# Crystals that contain arsenic: Young's modulus and mean nearest-neighbour distance

For 9 crystals that contain arsenic, we calculated the Young's modulus and mean nearest-neighbour distance with r2SCAN+SOC in the unnamed plane-wave code, and the results are gathered in the table below. We should keep in mind that the mean atomic mass comes from the formula alone, not from the calculations.

```json
[
  {"crystal": "Ga4SbAsP2", "structure": "R3m", "mean atomic mass (u)": 67, "Young's modulus (GPa)": 112.7, "mean nearest-neighbour distance (Å)": 2.41},
  {"crystal": "Al4SbAsP2", "structure": "R3m", "mean atomic mass (u)": 46, "Young's modulus (GPa)": 110.0, "mean nearest-neighbour distance (Å)": 2.42},
  {"crystal": "Ga3In2As5", "structure": "C2", "mean atomic mass (u)": 81, "Young's modulus (GPa)": 97.1, "mean nearest-neighbour distance (Å)": 2.49},
  {"crystal": "Ga7Sb3As4", "structure": "R3", "mean atomic mass (u)": 82, "Young's modulus (GPa)": 101.5, "mean nearest-neighbour distance (Å)": 2.50},
  {"crystal": "GaInSbAs", "structure": "R3m", "mean atomic mass (u)": 95, "Young's modulus (GPa)": 78.7, "mean nearest-neighbour distance (Å)": 2.55},
  {"crystal": "GaInBiAs", "structure": "R3m", "mean atomic mass (u)": 117, "Young's modulus (GPa)": 61.2, "mean nearest-neighbour distance (Å)": 2.58},
  {"crystal": "In4SbAsP2", "structure": "R3m", "mean atomic mass (u)": 90, "Young's modulus (GPa)": 72.2, "mean nearest-neighbour distance (Å)": 2.61},
  {"crystal": "InAs", "structure": "rock salt", "mean atomic mass (u)": 95, "Young's modulus (GPa)": 86.7, "mean nearest-neighbour distance (Å)": 2.84},
  {"crystal": "Sr3BiAs", "structure": "Pm-3m", "mean atomic mass (u)": 109, "Young's modulus (GPa)": 50.7, "mean nearest-neighbour distance (Å)": 3.17}
]
```

For the Young's modulus, the two extremes are Ga4SbAsP2, at 112.7 GPa, and Sr3BiAs, at 50.7 GPa. Crystals with a higher mean atomic mass mostly have a lower Young's modulus, although this is a tendency rather than a strict rule. Not every pair follows this. Although InAs has a higher mean atomic mass than In4SbAsP2 (95 u against 90 u), its Young's modulus is higher (86.7 GPa against 72.2 GPa). The series Al4SbAsP2 110.0 GPa, Ga4SbAsP2 112.7 GPa, In4SbAsP2 72.2 GPa changes only one element, taken from successive rows of one group. The Young's modulus goes up at some steps and down at others.